Crystals of four elements: calculated band gap, density and volume per atom

For 13 crystals of four elements, the band gap, density and volume per atom were calculated with LDA, using CP2K. The results are given in the table below. The mean atomic masses are obtained from the formulas, not from the calculations.

```
crystal	structure	band gap (eV)	mean atomic mass (u)	density (g/cm³)	volume per atom (Å³)
LaSc2S4I	P4/mmm	0.43	60	3.458	29.05
ZnTeH4N2	P2_1	2.50	28	3.855	12.12
AlGaIn2P4	Pmm2	1.25	56	4.202	22.24
YAlCO	P6_3mc	1.32	36	4.664	12.81
Al3Ga2As2N3	Cm	0.00	41	4.816	14.22
Mg2ZnGeO4	P4/mmm	0.00	31	5.036	10.33
GeAs2Te2S2	Cm	0.00	77	5.185	24.79
Zn5CdS2O4	P3m1	0.00	47	5.434	14.45
Cd4TeSeS2	Amm2	0.17	90	5.476	27.30
Cu4HgSe2S3	Cm	0.00	71	6.244	18.85
ZrTiSn2Te8	P2/m	0.00	116	6.558	29.48
TiCo6SiGe5	P6mm	0.00	61	8.447	11.99
HgPb3Te3S	Pmm2	0.23	155	8.534	30.09
```

The volume per atom ranges from 10.33 Å³ for Mg2ZnGeO4 to 30.09 Å³ for HgPb3Te3S. The table shows a tendency for the volume per atom to be larger in crystals whose mean atomic mass is higher. The tendency does not hold for every pair. For TiCo6SiGe5, the mean atomic mass is higher than for Al3Ga2As2N3 (61 u and 41 u), but the volume per atom is smaller (11.99 Å³ and 14.22 Å³). The 3 crystals that contain zinc have a mean volume per atom of 12.30 Å³, while the others have a mean of 22.08 Å³. For LaSc2S4I and TiCo6SiGe5, the mean atomic mass is nearly equal (60 u and 61 u), while the volume per atom differs markedly (29.05 Å³ and 11.99 Å³).